The table below lists density, bulk modulus and Young's modulus for 12 crystals of space group P-1, calculated with PBEsol in the unnamed code.

```
crystal,density (g/cm³),bulk modulus (GPa),Young's modulus (GPa)
TaW12Mo,18.67,313.41,385
TiTa8NbMo2,14.39,205.66,179
RbKAs2F12,3.43,11.82,16
SiGe2SnO8,6.02,232.43,331
Na3Y3Se2S4,3.74,45.60,73
YSc2In2N5,6.43,186.10,275
Zr2SiSnO8,5.64,214.21,268
SiGeSn2O8,6.28,213.47,298
Al2SiO5,3.64,178.74,301
ZrSiGeSnO8,5.84,218.19,292
RbAuI2Br,5.54,13.12,12
RbAuIBr2,5.44,14.19,13
```

Sorting by bulk modulus roughly sorts by density as well, with a higher bulk modulus usually meaning a higher density. The tendency breaks for SiGe2SnO8 and TiTa8NbMo2. Although the bulk modulus of SiGe2SnO8 (232.43 GPa) is higher than that of TiTa8NbMo2 (205.66 GPa), the density of SiGe2SnO8 (6.02 g/cm³) is lower than that of TiTa8NbMo2 (14.39 g/cm³). Of all entries, TaW12Mo has the highest density, at 18.67 g/cm³. RbKAs2F12 has the lowest, at 3.43 g/cm³.